The table lists the calculated net spin moments per atom of 16 crystals that contain palladium, obtained with LDA in FLEUR. Before the calculations, each structure was relaxed with PBE. The mean atomic mass follows from the formula and is not a calculated result.

```
crystal,structure,mean atomic mass (u),net moment per atom (μB)
Fe2PdPt,P4mm,103,1.53
Co2PdPtGe2,P-6m2,94,0.30
FePd3,Pmmm,94,0.99
FePd3,P4/mmm,94,0.00
Co2PdIrGe2,P-6m2,94,0.28
Mn2FePd9,P4/mmm,94,1.08
Co3Ni2Pd5,Cmmm,83,0.87
NiPd,WC type,83,0.52
Co2PdRuGe2,P-6m2,78,0.00
Co2Pd,P-3m1,75,1.23
CoNiPd,P3m1,75,0.91
CoNi3Pd2,Amm2,75,0.73
Fe2CoPd,R3m,69,1.83
MnFe2Ni8Pd,P4mm,62,1.17
Sr2PdIrO6,I4/m,57,0.18
MnPd6O8,Fm-3m,55,0.19
```

Averaged over the 3 crystals that contain germanium, the net spin moment per atom is 0.19 μB. The remaining crystals average 0.86 μB. Across the table, the mean atomic mass gives no clear indication of the net spin moment per atom.